Crystals of two elements: Fermi velocity and density of states near the Fermi level

What follows is a table of Fermi velocity and density of states near the Fermi level for 8 crystals of two elements, computed with PBE in VASP 6.6.1. Before these calculations, the structures were relaxed with PBEsol, which is a different method from the one used for the values here. I should add that the mean atomic mass was not calculated in the runs. You get it from the formula alone.

| crystal | structure | mean Fermi velocity (×10⁵ m/s) | mean atomic mass (u) | DOS within 0.2 eV of the Fermi level (states/eV per atom) |
|---|---|---|---|---|
| MnCo2 | CdI2 type | 2.827 | 57.60 | 1.57 |
| FeAs | NiAs type | 3.416 | 65.38 | 0.85 |
| BiSe3 | R3m | 6.193 | 111.47 | 0.70 |
| V2C | CdI2 type | 2.216 | 37.96 | 0.54 |
| InTe | rock salt | 10.081 | 121.21 | 0.46 |
| VSi2 | I4/mmm | 5.062 | 35.70 | 0.40 |
| ZrGe | rock salt | 4.699 | 81.93 | 0.25 |
| AlAg | WC type | 9.943 | 67.43 | 0.24 |

The mean atomic mass and the Fermi velocity mostly move together in this table, with a higher mean atomic mass usually meaning a higher Fermi velocity. The tendency does not hold for MnCo2 and VSi2. Although MnCo2 has a higher mean atomic mass (57.60 u against 35.70 u), its Fermi velocity (2.827 ×10⁵ m/s) is lower than that of VSi2 (5.062 ×10⁵ m/s). The Fermi velocity is highest for InTe (10.081 ×10⁵ m/s) and lowest for V2C (2.216 ×10⁵ m/s).